Below are 7 sheets that contain sulfur. For each, the energy above the bulk and density of states near the Fermi level were calculated. The calculations used r2SCAN+D3(BJ)-ATM in the unnamed code.

| crystal | form | energy above the bulk (J/m²) | DOS within 0.2 eV of the Fermi level (states/eV per atom) |
|---|---|---|---|
| VWS4 | 3 layers | 0.38 | 0.436 |
| TaWS4 | 4 layers | 0.35 | 0.350 |
| Nb2PdSe2S4 | 2 layers | 0.34 | 0.166 |
| ReMoS4 | single layer | 0.34 | 0.527 |
| TaS2 | single layer | 0.32 | 0.724 |
| NbSnS4 | 2 layers | 0.28 | 0.433 |
| TaSnS4 | single layer | 0.27 | 0.385 |

No clear trend links the energy above the bulk to the density of states near the Fermi level in these crystals.